The calculated change in volume per atom and distance to the site's neighbours of a set of point defects in crystals that contain gallium

For each of 13 point defects in crystals that contain gallium, the table gives the change in volume per atom and distance to the site's neighbours, computed with MACE-MPA-0 using the MACE code.

\begin{tabular}{lrrrr}
\hline
crystal & crystal structure & defect & change in volume (\%) & mean distance to neighbours (Å) \\
\hline
Ga2Pt & antifluorite & Pb-doped, cell of 24 atoms & 4.68 & 2.895 \\
MnGaCo2 & Heusler & Si-doped, cell of 32 atoms & -0.90 & 2.414 \\
Ga2AsP & P-4m2 & Si-doped, cell of 32 atoms & 0.55 & 2.387 \\
LiGa2Pd & Heusler & Pb-doped, cell of 32 atoms & 3.27 & 2.822 \\
ScGaN2 & R-3m & Mg-doped, cell of 28 atoms & 0.55 & 2.226 \\
InGaZnO4 & R3m & Re-doped, cell of 28 atoms & -0.42 & 2.085 \\
AlGa2InSb4 & Pm & Pb-doped, cell of 32 atoms & 0.64 & 2.922 \\
AlGa2In3P6 & P3m1 & Cd-doped, cell of 36 atoms & 1.25 & 2.598 \\
Al5GaAs2P4 & P3m1 & Pb-doped, cell of 48 atoms & 1.19 & 2.644 \\
AlGaIn2O6 & P-6m2 & Ti-doped, cell of 30 atoms & -1.71 & 2.029 \\
GaBi & zinc blende & Ge-doped, cell of 32 atoms & 0.15 & 2.798 \\
Ca2Ga2O5 & Ima2 & Al-doped, cell of 36 atoms & -1.26 & 1.956 \\
AlGaBi2 & Cm & Sb-doped, cell of 24 atoms & -0.85 & 2.709 \\
\hline
\end{tabular}

Where the change in volume per atom is larger, the distance to the site's neighbours is usually larger as well. The trend is not without exceptions. The change in volume per atom of Si-doped Ga2AsP is larger than that of Sb-doped AlGaBi2, 0.55 % compared with -0.85 %, but the distance to the site's neighbours of Si-doped Ga2AsP is smaller: 2.387 Å against 2.709 Å.